Table of band gaps, crystals of four elements

We calculated band gaps for 12 crystals of four elements. The runs used PBEsol+D3(BJ) in GPAW. Results are in the table. The input structures had already been relaxed using PBE. Mean atomic mass comes from the chemical formula, not from the calculations.

```
crystal,structure,band gap (eV),mean atomic mass (u)
CdHgTeS,P3m1,0.00,118.16
AlGa2As2N,P3m1,0.00,55.05
NaGaCuS3,Imm2,0.00,42.07
GaInSbAs,P3m1,0.00,95.31
Na5Sb5P6H2,Cm,0.39,50.65
Al3GaB2P6,Cm,0.70,29.84
ZnCdSeS,P3m1,0.96,72.21
AlGa2AsP2,P3m1,1.19,50.55
Mg3Zn2CdO6,Cm,1.28,34.34
ZnAl6SiN8,Pm,3.35,22.96
MgAl4CdO8,F-43m,3.39,26.62
Li4H3BrO3,P2_1/m,4.42,14.43
```

The trend is negative. Crystals whose band gap is larger usually show a lower mean atomic mass. ZnCdSeS and NaGaCuS3 do not fit. With 0.96 eV against 0.00 eV, ZnCdSeS has the larger band gap. Its mean atomic mass, 72.21 u, is nonetheless higher than that of NaGaCuS3, 42.07 u. Mean band gap: 3.03 eV for the 3 crystals that contain oxygen, 0.73 eV for the rest.

Expect the PBEsol+D3(BJ) band gaps to be smaller than measured gaps, as is usual for this method.